**Values of lattice parameter a, lattice parameter b and minimum direct gap obtained for crystals of space group Pmm2 that contain bromine**

The following table contains the lattice parameter a, lattice parameter b and minimum direct gap of 7 crystals of space group Pmm2 that contain bromine. These values were obtained by calculation with r2SCAN, run in the unnamed plane-wave code. The mean atomic mass was determined from the chemical formula and not from the calculations.

```
crystal        a (Å)  mean atomic mass (u)  b (Å)  minimum direct gap (eV)
Cs2Ca2Br3Cl3    5.57                 69.20  7.859                     5.43
Cs2Cd2Br3Cl3    5.41                 83.67  7.637                     1.74
Cs2Sn2Br3Cl3    5.70                 84.93  8.141                     1.14
Cs2Ba2Br3Cl3    6.06                 88.65  8.720                     4.85
SrHgPBr         4.51                 99.77  6.068                     1.15
Cs2Pb2Br3Cl3    5.81                102.63  8.176                     2.23
Cs2Pb2IBr2Cl3   5.64                107.33  6.173                     1.97
```

The largest lattice parameter a in the table was that of Cs2Ba2Br3Cl3 (6.06 Å), and the smallest was that of SrHgPBr (4.51 Å). On the whole, where the lattice parameter b was larger, the lattice parameter a was larger too.

Compared with Cs2Pb2IBr2Cl3, Cs2Ca2Br3Cl3 had a larger lattice parameter b, 7.859 Å against 6.173 Å, and yet a smaller lattice parameter a, 5.57 Å against 5.64 Å, contrary to the tendency. The lattice parameter a of SrHgPBr was 4.51 Å and that of Cs2Pb2IBr2Cl3 was 5.64 Å, a clear difference, while their lattice parameter b was nearly equal at 6.068 Å and 6.173 Å.